For 17 crystals that contain cadmium, the minimum direct gaps were calculated with HSE06 using Quantum ESPRESSO. The results are collected in the following table. Structural relaxation was carried out separately, with r2SCAN, before the present calculations. The column for mean atomic mass requires no calculation of the kind described above. It is determined by the formula.

| crystal | minimum direct gap (eV) | mean atomic mass (u) |
|---|---|---|
| Ba2CdS3 (Pnma) | 3.1 | 81 |
| RbCdP (P4/nmm) | 1.2 | 76 |
| La2CdS4 (spinel) | 1.9 | 74 |
| Ba2CdO3 (Pnma) | 3.5 | 73 |
| HfCdO3 (R-3) | 4.5 | 68 |
| MgCd5S6 (P31m) | 2.4 | 65 |
| CdO (wurtzite) | 1.1 | 64 |
| CdO (P4_2/mnm) | 0.9 | 64 |
| CdCl2 (Pnnm) | 3.9 | 61 |
| KCdP (P4/nmm) | 1.2 | 61 |
| MgCd3O4 (P-4m2) | 1.4 | 53 |
| MgCd2O3 (P3m1) | 1.4 | 50 |
| MgZn2CdS4 (P3m1) | 2.7 | 49 |
| Sc2CdS4 (spinel) | 2.0 | 47 |
| CdTiO3 (R3c) | 3.9 | 42 |
| CdTiO3 (Pna2_1) | 3.8 | 42 |
| CdTiO3 (Pmc2_1) | 3.8 | 42 |

Of the crystals in the table, HfCdO3 has the largest minimum direct gap (4.5 eV) and CdO (P4_2/mnm) the smallest (0.9 eV). No clear relation between the minimum direct gap and the mean atomic mass is apparent in this table. Of the crystals in the table, 3 contain titanium. Their mean minimum direct gap is 3.8 eV, while that of the other crystals is 2.2 eV.